Crystals of space group R-3m and their volume per atom, elastic constant C13 and elastic constant C11

For 8 crystals of space group R-3m, the volume per atom, elastic constant C13 and elastic constant C11 were calculated with PET-OMat-S+D3(BJ), using UPET 0.3.1, and the results are collected in the following table.

```
crystal  volume per atom (Å³)  C13 (GPa)  C11 (GPa)
Y2In3N5                 13.37       91.5     314.94
SiGe5N8                  9.70       54.5     514.69
AlP                     20.78       38.0     139.71
BP                      11.46       36.9     389.69
GaP                     20.32       30.6     142.56
InP                     25.70       30.2      98.33
NiO2                    10.57       14.1     297.51
Li2HCl                  12.27       10.4      78.20
```

As the elastic constant C13 increases, the elastic constant C11 mostly increases too. Compare AlP with NiO2. The elastic constant C13 is higher for AlP (38.0 GPa, against 14.1 GPa), while the elastic constant C11 of AlP is lower (139.71 GPa, against 297.51 GPa). Along BP 36.9 GPa, AlP 38.0 GPa, GaP 30.6 GPa, InP 30.2 GPa, where one element descends its group, the elastic constant C13 does not move steadily up or down.